This table summarizes density of states near the Fermi level and Fermi velocity of 10 crystals that contain tin, as computed at the r2SCAN+rVV10 level with VASP. Geometry relaxation had been carried out with rev-vdW-DF2 before these calculations. Unlike the other columns, the mean atomic mass comes from the formula alone.

```
crystal	structure	DOS within 0.2 eV of the Fermi level (states/eV per atom)	mean atomic mass (u)	mean Fermi velocity (×10⁵ m/s)
SnPbTeC	R3m	0.33	116	9.145
SnTeSe	P3m1	0.49	108	6.967
SnSe	NiAs type	0.16	99	6.047
MoGeSnC	R3m	0.83	75	4.105
BeSnTeC	R3m	0.54	67	7.342
VGeSnC	R3m	0.50	64	5.900
NbSiSnC	R3m	0.54	63	4.749
CuSnO2	P4mm	0.27	54	4.622
ZnSnN2	P-6m2	0.19	53	3.057
MnSnN2	P3m1	0.24	50	4.583
```

With 9.145 ×10⁵ m/s, the Fermi velocity of SnPbTeC is the highest in the set. At the other end, ZnSnN2 has 3.057 ×10⁵ m/s. Where the Fermi velocity is higher, the mean atomic mass is usually higher too. Compared with MoGeSnC, NbSiSnC has a higher Fermi velocity (4.749 ×10⁵ m/s versus 4.105 ×10⁵ m/s) and yet a lower mean atomic mass (63 u versus 75 u). A mean Fermi velocity of 7.818 ×10⁵ m/s is found for the 3 crystals that contain tellurium. The remaining crystals average 4.723 ×10⁵ m/s.